The table lists the formation energy, basal-plane Drude plasma energy and mean nearest-neighbour distance of 7 crystals that contain antimony, which I calculated with r2SCAN in the unnamed code.

| crystal | structure | formation energy (eV/atom) | basal-plane Drude plasma energy (eV) | mean nearest-neighbour distance (Å) |
|---|---|---|---|---|
| In2Ni3Sb | P6/mmm | −0.1669 | 4.3 | 2.61 |
| Ni3Sn2Sb | P6/mmm | −0.1332 | 4.6 | 2.62 |
| Al2SbP | R-3m | −0.1467 | 6.7 | 2.63 |
| AuPd2SnSb | P3m1 | −0.2898 | 5.6 | 2.72 |
| Ag2AuSb | P3m1 | 0.1665 | 8.8 | 2.91 |
| InAgAu2Sb | P3m1 | −0.0461 | 6.5 | 2.81 |
| LaAl2Sb2 | P-3m1 | −0.4014 | 5.2 | 2.85 |

Most crystals with a larger mean nearest-neighbour distance also have a higher basal-plane Drude plasma energy. This does not hold for LaAl2Sb2 and Al2SbP. With 2.85 Å against 2.63 Å, LaAl2Sb2 has the larger mean nearest-neighbour distance, yet its basal-plane Drude plasma energy is lower: 5.2 eV against 6.7 eV. Ag2AuSb has the highest basal-plane Drude plasma energy in the table (8.8 eV), and In2Ni3Sb has the lowest basal-plane Drude plasma energy (4.3 eV).